Take 18 crystals that contain ruthenium. Their elastic constant C33, elastic constant C13 and elastic constant C12, as listed below, were obtained from PBEsol calculations in Quantum ESPRESSO.

| crystal | structure | C33 (GPa) | C13 (GPa) | C12 (GPa) |
|---|---|---|---|---|
| RuMoN2 | P-3m1 | 695.8 | 284 | 303.4 |
| TiRu6W | P4/mmm | 429.9 | 238 | 229.8 |
| TiNbRu6 | P4/mmm | 399.5 | 230 | 217.7 |
| IrRu | P-3m1 | 709.1 | 217 | 216.7 |
| IrRu | WC type | 720.6 | 213 | 221.1 |
| TiNb2Ru3 | P4/mmm | 324.9 | 212 | 172.9 |
| Al2Ru3Mo3 | R32 | 355.1 | 194 | 180.8 |
| NbRuCN | R3m | 300.5 | 167 | 222.8 |
| LaRu3B2 | P6/mmm | 374.1 | 148 | 174.7 |
| Ti2CuRu | P4/mmm | 220.4 | 145 | 147.5 |
| Al3NiIrRu | P4mm | 369.3 | 137 | 147.0 |
| Ti2RuMo | P4/mmm | 342.6 | 137 | 158.2 |
| CuRu2 | CdI2 type | 438.7 | 131 | 193.5 |
| Al3NiRhRu | P4mm | 352.8 | 129 | 143.7 |
| YRu2Ge2 | I4/mmm | 221.7 | 116 | 102.8 |
| CaRu2P2 | I4/mmm | 142.8 | 57 | 116.4 |
| SrRu2P2 | I4/mmm | 76.0 | 54 | 102.4 |
| LiRuN | P6_3mc | 86.8 | 38 | 211.2 |

Put the elastic constant C12 next to the elastic constant C13. Where the elastic constant C12 is higher, the elastic constant C13 is mostly higher as well. LiRuN and Al3NiIrRu break the pattern. The elastic constant C12 of LiRuN is higher: 211.2 GPa against 147.0 GPa. But its elastic constant C13 is lower: 38 GPa against 137 GPa. Now split the table. 3 crystals contain nitrogen. Their mean elastic constant C12 is 245.8 GPa. The others average 168.3 GPa. RuMoN2 has the highest elastic constant C12 here, 303.4 GPa. SrRu2P2 has the lowest, 102.4 GPa.